# Calculated formation energy and mean nearest-neighbour distance of crystals that contain sulfur

The formation energy and mean nearest-neighbour distance below were calculated for 9 crystals that contain sulfur with LDA, using SIESTA.

| crystal | structure | formation energy (eV/atom) | mean nearest-neighbour distance (Å) |
|---|---|---|---|
| ZnS | R3m | -0.975 | 2.31 |
| VW2MoS8 | Pmm2 | -1.149 | 2.37 |
| CuGeSeS | Pm | -0.178 | 2.38 |
| PtMoS4 | P2/m | -0.595 | 2.39 |
| GeS2 | Pa-3 | -0.184 | 2.45 |
| Ga2GeS4 | R-3m | -0.617 | 2.45 |
| Pt2Se3S | P3m1 | -0.401 | 2.48 |
| Cd4Hg2SeS5 | P3m1 | -0.555 | 2.52 |
| Zr2Se3S | Cm | -1.526 | 2.59 |

The formation energy is highest for CuGeSeS, at -0.178 eV/atom, and lowest for Zr2Se3S, at -1.526 eV/atom. Sorting by formation energy leaves the mean nearest-neighbour distance without a clear pattern. Mean formation energy: -0.326 eV/atom for the 3 crystals that contain germanium, -0.867 eV/atom for the rest.